For each of 12 crystals that contain calcium, the file records the minimum optical phonon frequency, volume per atom and Poisson's ratio as calculated with PET-OMat-S+D3(BJ) using UPET.

| crystal | min. optical phonon at Γ (cm⁻¹) | volume per atom (Å³) | Poisson's ratio |
|---|---|---|---|
| Cs5SrCaP3 (I-4m2) | 35.13 | 37.60 | 0.28 |
| CaCdI4 (P2/m) | 40.75 | 37.42 | 0.28 |
| BaCa2AsP (P4mm) | 40.44 | 35.33 | 0.37 |
| CaCdBr4 (P2/m) | 46.48 | 30.50 | 0.28 |
| Ca3BiCl3 (Pm-3m) | 35.83 | 30.40 | 0.25 |
| CaLiSb (P4/nmm) | 81.79 | 23.70 | 0.20 |
| Ca6SeS5 (P-62m) | 123.86 | 23.19 | 0.23 |
| Sr2CaGa3Sn3H3 (R3) | 72.79 | 20.80 | 0.22 |
| Sr2CaGa3Si3H3 (R3) | 99.35 | 17.57 | 0.18 |
| Ca6GeO8 (Fm-3m) | 131.88 | 13.91 | 0.23 |
| CaH2 (fluorite) | 727.87 | 12.81 | 0.20 |
| CaLiH3 (cubic perovskite) | 313.21 | 8.92 | 0.08 |

At 727.87 cm⁻¹, the minimum optical phonon frequency of CaH2 is the highest in the table, whereas that of Cs5SrCaP3, at 35.13 cm⁻¹, is the lowest. In most cases, the entries with a larger volume per atom are those with a lower minimum optical phonon frequency.

The trend does not hold for CaCdI4 and Ca3BiCl3. Although CaCdI4 has the larger volume per atom of the two (37.42 Å³ versus 30.40 Å³), its minimum optical phonon frequency of 40.75 cm⁻¹ is higher than that of Ca3BiCl3 (35.83 cm⁻¹). Of the crystals in the table, 4 contain hydrogen. Their mean minimum optical phonon frequency is 303.31 cm⁻¹, whereas the others average 67.02 cm⁻¹.

Whether each of these crystals can be made is not shown by the calculations, and some of them exist only on paper.